A look at maximum gap near the Fermi level and maximum atomic spin moment in point defects in crystals that contain zirconium

None of the values below were measured. The maximum gap near the Fermi level and maximum atomic spin moment of these 11 point defects in crystals that contain zirconium were calculated with HSE06 in VASP 6.6.1. Structural relaxation was done beforehand, with r2SCAN.

| crystal | crystal structure | defect | max. gap near the Fermi level (eV) | max. spin moment of an atom (μB) |
|---|---|---|---|---|
| ZrHfGe2O8 | P422 | Y-doped, cell of 48 atoms | 5.18 | 0.047 |
| Zr3HfO8 | P-4m2 | 8.33% Y | 5.63 | 0.064 |
| SrZrO3 | Pnma | In-doped, cell of 40 atoms | 4.87 | 0.128 |
| ZrPtSe2S2 | – | 8.33% Cl, sheet | 0.76 | 0.153 |
| ZrSiO4 | I4_1/a | B-doped, cell of 60 atoms | 4.79 | 0.208 |
| ZrHfTi2O8 | Imm2 | 25% Al | 3.09 | 0.227 |
| Ba2ZrSnO6 | P4/mmm | Ba vacancy, cell of 29 atoms | 4.32 | 0.237 |
| ZrHfSi2O8 | P-4m2 | 12.5% N | 2.15 | 0.578 |
| ZrHf2TiO8 | I-4 | Nb-doped, cell of 24 atoms | 2.59 | 0.798 |
| BaNaZrNbO6 | F-43m | O interstitial, cell of 31 atoms | 2.46 | 1.289 |
| ZrCrO3 | Pnma | 8.33% N | 1.11 | 3.684 |

By and large, the larger the maximum gap near the Fermi level, the smaller the maximum atomic spin moment. Nb-doped ZrHf2TiO8 and ZrPtSe2S2 with 8.33% Cl go against this tendency. Nb-doped ZrHf2TiO8 has the larger maximum gap near the Fermi level (2.59 eV against 0.76 eV), yet its maximum atomic spin moment is larger than that of ZrPtSe2S2 with 8.33% Cl: 0.798 μB compared with 0.153 μB. Zr3HfO8 with 8.33% Y tops the list for maximum gap near the Fermi level with 5.63 eV, while ZrPtSe2S2 with 8.33% Cl comes last with 0.76 eV.